## Crystals that contain aluminium and their maximum atomic orbital moment, maximum atomic spin moment and density of states near the Fermi level

The table lists 7 crystals that contain aluminium together with their maximum atomic orbital moment, maximum atomic spin moment and density of states near the Fermi level, as calculated with r2SCAN+SOC in VASP. Before these calculations, we relaxed all structures with r2SCAN. Unlike the other columns, the mean atomic mass comes straight from the formula rather than from the calculations.

| crystal | structure | max. orbital moment of an atom (μB) | max. spin moment of an atom (μB) | DOS within 0.2 eV of the Fermi level (states/eV per atom) | mean atomic mass (u) |
|---|---|---|---|---|---|
| LaTiAl2O6 | P4/mmm | 0.020 | 1.0 | 0.132 | 33.67 |
| Al4CoNi3 | P4/mmm | 0.036 | 1.0 | 0.356 | 42.87 |
| MnAl2 | P4/mmm | 0.005 | 2.2 | 0.447 | 36.30 |
| MnAlRu2 | Heusler | 0.026 | 2.9 | 0.391 | 71.02 |
| Mn2AlCo4Ge | P4/mmm | 0.015 | 3.1 | 0.440 | 55.65 |
| MnAl | CsCl type | 0.013 | 3.3 | 0.511 | 40.96 |
| Mn5Al4Ga | P4/mmm | 0.013 | 3.3 | 0.525 | 45.23 |

Where the density of states near the Fermi level is higher, the maximum atomic spin moment is usually larger too. MnAl2 and MnAlRu2 go against this. The density of states near the Fermi level of MnAl2 is higher (0.447 states/eV per atom versus 0.391 states/eV per atom), but its maximum atomic spin moment, 2.2 μB, is smaller than the 2.9 μB of MnAlRu2. Mn5Al4Ga comes out on top for density of states near the Fermi level with 0.525 states/eV per atom, while LaTiAl2O6 sits at the bottom with 0.132 states/eV per atom.